The following table holds the density of states near the Fermi level and work function of 16 films that contain aluminium. All values come from calculations with PBE in CP2K.

```
crystal          crystal structure                     film  DOS within 0.2 eV of the Fermi level (states/eV per atom)  work function (eV)
Mn4Al2SbAs(100)                  –  10 Å, As at the surface                                                      0.648                4.28
Ti2Al3WSi3(100)                  –   8 Å, Al at the surface                                                      0.337                3.49
Ti5Al3Ge2(110)                   –  10 Å, Ge at the surface                                                      0.804                3.72
AlNi2Sb(100)                Pmn2_1                    3.9 Å                                                      0.860                4.48
ZrAl3(100)                  I4/mmm                    8.0 Å                                                      0.523                4.46
Ta6Al2Ga7(100)                   –  10 Å, Al at the surface                                                      0.565                4.18
AlNiPtAs(100)               Pmn2_1                    3.7 Å                                                      0.523                4.29
AlPd4Si3(100)                    –  11 Å, Al at the surface                                                      0.466                4.09
Sc2Al5(11-20)                    –  10 Å, Sc at the surface                                                      0.931                3.26
Sc2Al(10-10)              P6_3/mmc                   12.7 Å                                                      0.998                3.64
AlNiCu(11-20)                 P3m1                    4.0 Å                                                      1.014                4.46
Al2CoPt2(010)                 Imm2                    5.6 Å                                                      0.840                4.76
Mg2AlAu(0001)                    –   8 Å, Al at the surface                                                      0.306                4.22
TaAl12(001)                   Im-3                    3.8 Å                                                      0.714                4.44
Ti2Al3Ge(001)                    –  12 Å, Ge at the surface                                                      0.500                3.65
Al3Ni2(10-10)                P-3m1                   10.5 Å                                                      0.426                4.70
```

We find no clear connection between the work function and the density of states near the Fermi level here.